Band gap, minimum optical phonon frequency, maximum zone-centre phonon frequency without LO shift and volume per atom for crystals that contain silver

For 6 crystals that contain silver, I calculated the band gap, minimum optical phonon frequency, maximum zone-centre phonon frequency without LO shift and volume per atom with r2SCAN, using VASP. The values are collected below.

| crystal | band gap (eV) | min. optical phonon at Γ (cm⁻¹) | max. phonon at Γ, no LO shift (cm⁻¹) | volume per atom (Å³) |
|---|---|---|---|---|
| Ba2AgSb (Heusler) | 0.5 | 56.3 | 92.0 | 36.060 |
| AgI (wurtzite) | 1.8 | 18.0 | 115.8 | 35.481 |
| Ag2S (Pn-3m) | 1.9 | 11.3 | 366.8 | 26.024 |
| MgAg (Cmcm) | 0.0 | 44.1 | 226.0 | 18.649 |
| Ti2Ag (I4/mmm) | 0.0 | 128.9 | 295.4 | 17.110 |
| AgRu (WC type) | 0.0 | 86.3 | 205.8 | 15.331 |

On the whole, the band gap runs against the minimum optical phonon frequency: where the minimum optical phonon frequency is higher, the band gap is usually smaller. One departure from the trend: Ba2AgSb has a higher minimum optical phonon frequency than MgAg (56.3 cm⁻¹ versus 44.1 cm⁻¹), while its band gap is larger (0.5 eV versus 0.0 eV).